This table holds maximum atomic spin moment and maximum gap near the Fermi level for 7 point defects in crystals that contain oxygen, all calculated in VASP 6.6.1 at the PBE level.

```
crystal    crystal structure                                      defect  max. spin moment of an atom (μB)  max. gap near the Fermi level (eV)
GeSn3O8                 Cmmm  Sn vacancy (site 1 of 2), cell of 23 atoms                             0.598                                 0.7
HfSn3O8                 C2/m                                     12.5% N                             0.592                                 0.9
MgZnO2                  R-3m                   N-doped, cell of 32 atoms                             0.345                                 1.5
SnSiO4               P-42_1m                Si vacancy, cell of 23 atoms                             0.511                                 1.9
MgZnGe2O6             Pmc2_1                Mg vacancy, cell of 39 atoms                             0.282                                 2.0
HfO2                  P2_1/c                                     12.5% N                             0.461                                 2.8
SiO2                      C2                                      25% Al                             0.227                                 5.4
```

Maximum atomic spin moment is largest for the Sn vacancy in GeSn3O8, at 0.598 μB, and smallest for SiO2 with 25% Al, at 0.227 μB. Crystals with a larger maximum gap near the Fermi level mostly have a smaller maximum atomic spin moment. The Si vacancy in SnSiO4 and N-doped MgZnO2 break the pattern. Maximum gap near the Fermi level: 1.9 eV for the Si vacancy in SnSiO4, 1.5 eV for N-doped MgZnO2. Maximum atomic spin moment: 0.511 μB for the Si vacancy in SnSiO4, 0.345 μB for N-doped MgZnO2, so the maximum atomic spin moment of the Si vacancy in SnSiO4 is larger. Mean maximum atomic spin moment: 0.567 μB for the 3 crystals that contain tin, 0.329 μB for the rest.